Calculated volume per atom, formation energy and density of crystals that contain selenium

Below, 14 crystals that contain selenium are listed together with their volume per atom, formation energy and density, which were obtained from PET-OMat-S calculations in UPET.

\begin{tabular}{lrrrr}
\hline
crystal & structure & volume per atom (Å³) & formation energy (eV/atom) & density (g/cm³) \\
\hline
ZnCd5Te4Se2 & P3m1 & 33.0 & -0.502 & 5.43 \\
SnPb3Te2Se2 & C2/m & 32.0 & -0.447 & 7.47 \\
Zn3PbTe2Se2 & R3m & 31.9 & -0.339 & 5.31 \\
SrMgTeSe & R3m & 28.9 & -1.405 & 4.58 \\
Tl4SeS3 & Fmm2 & 28.5 & -0.237 & 7.24 \\
CdPb3Se4 & R-3m & 28.3 & -0.539 & 7.69 \\
CdCuAgSnSe4 & I-4 & 27.0 & -0.360 & 5.51 \\
Mg4TeSeS2 & P-4m2 & 26.6 & -1.211 & 2.87 \\
TlAgSe & Pnma & 25.3 & -0.254 & 8.55 \\
GaInCu2Se4 & I-4 & 24.0 & -0.451 & 5.44 \\
Zn2SeS & I-42d & 21.8 & -0.760 & 4.59 \\
CdW6SiSe6 & P-6 & 20.4 & -0.033 & 9.99 \\
Li2Se & antifluorite & 18.0 & -1.274 & 2.86 \\
CoSe2 & Pa-3 & 16.8 & -0.279 & 7.15 \\
\hline
\end{tabular}

A tendency is seen for the formation energy to rise with the density: a higher density mostly goes with a higher formation energy. An exception is found in CdPb3Se4 and Zn3PbTe2Se2: the density of CdPb3Se4 is higher (7.69 g/cm³ against 5.31 g/cm³), yet its formation energy is lower (-0.539 eV/atom against -0.339 eV/atom). The density ranges from 2.86 g/cm³ for Li2Se to 9.99 g/cm³ for CdW6SiSe6. Some of these crystals exist only on paper, and calculations of this kind do not show whether all of them can be made.